Calculated with WC in GPAW, the maximum zone-centre phonon frequency without LO shift and formation energy of 9 crystals of three elements are collected in the table below.

```
crystal                max. phonon at Γ, no LO shift (cm⁻¹)  formation energy (eV/atom)
Sr2SiO4 (I4/mmm)                                     611.31                     -2.9104
CsNbO3 (P4mm)                                        837.58                     -2.5436
SiPb2O4 (I4/mmm)                                     649.88                     -1.6879
YGa2N3 (Immm)                                        605.27                     -0.6386
Al3P2N (P3m1)                                        665.81                     -0.5967
HfInAu (half-Heusler)                                163.29                     -0.4646
TaNiSi (half-Heusler)                                307.34                     -0.3746
TaPtSi (half-Heusler)                                246.30                     -0.3183
KHgSb (P6_3mc)                                       126.92                     -0.2936
```

Formation energy and maximum zone-centre phonon frequency without LO shift tend to move in opposite directions here, with some exceptions. One exception: Al3P2N has the higher formation energy (-0.5967 eV/atom against -2.9104 eV/atom for Sr2SiO4), yet its maximum zone-centre phonon frequency without LO shift (665.81 cm⁻¹) is higher than that of Sr2SiO4 (611.31 cm⁻¹). For the 3 entries that contain oxygen, the mean maximum zone-centre phonon frequency without LO shift comes to 699.59 cm⁻¹. For the rest it is 352.49 cm⁻¹. Maximum zone-centre phonon frequency without LO shift ranges from 126.92 cm⁻¹ for KHgSb up to 837.58 cm⁻¹ for CsNbO3.